Computed work function, surface energy and density of states near the Fermi level, films with (10-10) faces

For 8 films with (10-10) faces, the table shows work function, surface energy and density of states near the Fermi level. These are results of LDA calculations run in VASP 6.6.1.

| crystal | crystal structure | film | work function (eV) | surface energy (J/m²) | DOS within 0.2 eV of the Fermi level (states/eV per atom) |
|---|---|---|---|---|---|
| CoRe3(10-10) | P6_3/mmc | 9.2 Å | 5.00 | 3.692 | 0.9 |
| NiPd(10-10) | R-3m | 5.3 Å | 5.21 | 2.257 | 1.8 |
| ZrN(10-10) | NiAs type | 5.5 Å | 3.66 | 2.465 | 0.5 |
| ZrTiN2(10-10) | R-3m | 5.3 Å | 4.03 | 3.166 | 0.6 |
| ZrMo2N3(10-10) | P6_322 | 8.7 Å | 3.50 | 2.594 | 0.5 |
| TiS(10-10) | NiAs type | 13.8 Å | 4.26 | 1.482 | 0.9 |
| NiCu(10-10) | R-3m | 4.2 Å | 5.22 | 2.515 | 1.3 |
| Zr2HfN3(10-10) | P-3m1 | 11.0 Å | 4.00 | 3.049 | 0.4 |

NiPd(10-10) has the highest density of states near the Fermi level in the table, at 1.8 states/eV per atom, and Zr2HfN3(10-10) the lowest, at 0.4 states/eV per atom. The tendency is for the density of states near the Fermi level to be higher in crystals whose work function is larger. Zr2HfN3(10-10) and ZrMo2N3(10-10) are an exception. The work function of Zr2HfN3(10-10), 4.00 eV, exceeds that of ZrMo2N3(10-10), 3.50 eV, yet the density of states near the Fermi level of Zr2HfN3(10-10) is lower: 0.4 states/eV per atom against 0.5 states/eV per atom. Taking the 4 crystals that contain zirconium, the density of states near the Fermi level averages 0.5 states/eV per atom, against 1.2 states/eV per atom for the remainder.